Survey of formation energy, shear modulus and band gap across crystals that contain selenium

The table below lists the formation energy, shear modulus and band gap of 8 crystals that contain selenium, calculated with LDA in GPAW.

```
crystal,structure,formation energy (eV/atom),shear modulus (GPa),band gap (eV)
HfSe2,CdI2 type,-1.3314,27.8,0.00
CsLiSe,P4/nmm,-1.2658,14.5,2.15
Na2Se,antifluorite,-1.0723,16.6,2.03
Mg3ZnSe4,P4/mmm,-1.0569,47.4,0.21
Mg3PbSe4,Pm-3m,-0.9896,38.0,0.00
MgPb3Se4,Pm-3m,-0.6357,32.7,0.00
ZnHgSe2,P3m1,-0.4063,20.1,0.00
Ga2TeSe,P3m1,-0.4040,19.4,0.27
```

In the majority of cases, the crystals of larger band gap are those of lower shear modulus. One departure from the trend concerns Mg3ZnSe4 and HfSe2. With 0.21 eV against 0.00 eV, Mg3ZnSe4 has the larger band gap, but its shear modulus (47.4 GPa) is higher than that of HfSe2 (27.8 GPa). With a shear modulus of 47.4 GPa, Mg3ZnSe4 stands at the top of the set. CsLiSe stands at the bottom, with 14.5 GPa.

As is usual for LDA, the calculated band gaps are expected to be smaller than measured ones.